The table reports band gaps for 11 crystals of space group Cm. These values were not measured but calculated, with PBE in FLEUR MaX-R8.1. Prior to these calculations, the structures were relaxed with PBEsol. The mean atomic mass listed in the table is obtained from the formula alone, not from the calculations.

\begin{tabular}{lrr}
\hline
crystal & band gap (eV) & mean atomic mass (u) \\
\hline
NaLiMgGeO4 & 3.157 & 23.9 \\
TaNbO5 & 2.136 & 50.6 \\
YSc2In3N6 & 1.148 & 50.6 \\
AlGa3In2N6 & 1.144 & 45.8 \\
SiGe & 0.518 & 50.4 \\
YSc5InN7 & 0.441 & 37.6 \\
TaNb2Al7Cu & 0.000 & 56.3 \\
TaWMoSi6 & 0.000 & 69.9 \\
HfW3Si6Ge2 & 0.000 & 87.0 \\
TaNb3Sb2As2 & 0.000 & 106.6 \\
TaNb3Bi2As2 & 0.000 & 128.4 \\
\hline
\end{tabular}

An inverse relation between band gap and mean atomic mass is seen: the crystals with a larger band gap mostly show a lower mean atomic mass. Counter to the trend, TaNbO5 shows a mean atomic mass of 50.6 u, which is higher than the 37.6 u found for YSc5InN7, even though TaNbO5 has the larger band gap (2.136 eV against 0.441 eV).